Here are 9 crystals that contain lutetium, and for each one we've got the maximum zone-centre phonon frequency without LO shift, elastic constant C12, elastic constant C11 and minimum optical phonon frequency, computed with PBEsol using VASP.

| crystal | max. phonon at Γ, no LO shift (cm⁻¹) | C12 (GPa) | C11 (GPa) | min. optical phonon at Γ (cm⁻¹) |
|---|---|---|---|---|
| LuInO3 (R-3c) | 598.9 | 160.20 | 256 | −144.4 |
| Lu2InN3 (I4/mmm) | 562.5 | 84.80 | 367 | 102.3 |
| LuPO3 (R-3c) | 498.0 | 192.07 | 180 | −568.5 |
| CsLuF4 (R-3m) | 478.6 | 49.62 | 93 | 52.1 |
| Lu3InN (Pm-3m) | 447.6 | 46.76 | 218 | 109.2 |
| LuYMgOs (F-43m) | 269.0 | 76.35 | 135 | 91.2 |
| Lu2MgAl (Heusler) | 245.8 | 51.27 | 84 | 106.4 |
| LuAlIn2 (P4/mmm) | 214.1 | 43.85 | 117 | 93.7 |
| RbLuTe2 (R-3m) | 145.1 | 15.53 | 58 | 62.7 |

LuPO3 has the highest elastic constant C12 here, 192.07 GPa. At the other end is RbLuTe2, with 15.53 GPa. Roughly speaking, crystals with a higher elastic constant C12 tend to have a higher maximum zone-centre phonon frequency without LO shift too. LuYMgOs and CsLuF4 don't follow the trend. The elastic constant C12 of LuYMgOs is 76.35 GPa, that of CsLuF4 49.62 GPa, yet LuYMgOs has the lower maximum zone-centre phonon frequency without LO shift: 269.0 cm⁻¹ against 478.6 cm⁻¹.

Any phonon frequency listed below zero is really an imaginary frequency. When that shows up, we read it as the structure not being stable in this form.